We calculated the distance to the site's neighbours, substitution energy and change in volume per atom of 11 hafnium-doped crystals with PET-MAD-S 1.6, using UPET 0.3.1. The results are summarized in the table.

```
crystal  crystal structure                                                               defect  mean distance to neighbours (Å)  substitution energy (eV)  change in volume (%)
La2Zn17               R-3m                                           Hf-doped, cell of 38 atoms                           3.2229                       1.8                  -2.8
YIr2           cubic Laves                                           Hf-doped, cell of 24 atoms                           3.1118                       0.5                  -0.9
Ti                    Cmmm  Hf-doped, +3% biaxial strain in the (10-10) plane, cell of 36 atoms                           3.0451                       0.0                   0.5
YGe3                  Cmcm                                           Hf-doped, cell of 32 atoms                           2.9558                       1.1                  -1.8
ScAl             CsCl type                                           Hf-doped, cell of 32 atoms                           2.9031                       0.5                  -0.4
ZrAl3               I4/mmm                                           Hf-doped, cell of 32 atoms                           2.8944                       0.4                  -0.3
TiTaAl2               Cmmm                                           Hf-doped, cell of 36 atoms                           2.8878                      -0.2                   0.8
Au                     bcc                                           Hf-doped, cell of 32 atoms                           2.8414                      -1.8                   0.1
W                      bcc                                           Hf-doped, cell of 32 atoms                           2.7893                      -0.2                   0.8
Y2Sc3N5               C2/m                                           Hf-doped, cell of 30 atoms                           2.2527                      -0.4                   0.1
ScInN2                R-3m                                           Hf-doped, cell of 28 atoms                           2.2201                      -0.1                   0.6
```

The highest substitution energy in the table belongs to Hf-doped La2Zn17, at 1.8 eV, and the lowest to Hf-doped Au, at -1.8 eV. In most cases, a crystal whose distance to the site's neighbours is larger also has a higher substitution energy. Compare Hf-doped Au with Hf-doped ScInN2: the distance to the site's neighbours is 2.8414 Å for Hf-doped Au and 2.2201 Å for Hf-doped ScInN2, so Hf-doped Au has the larger distance to the site's neighbours. Its substitution energy, however, is lower, -1.8 eV against -0.1 eV.

Defect energies are given for neutral defects, with atoms exchanged with the pure elements.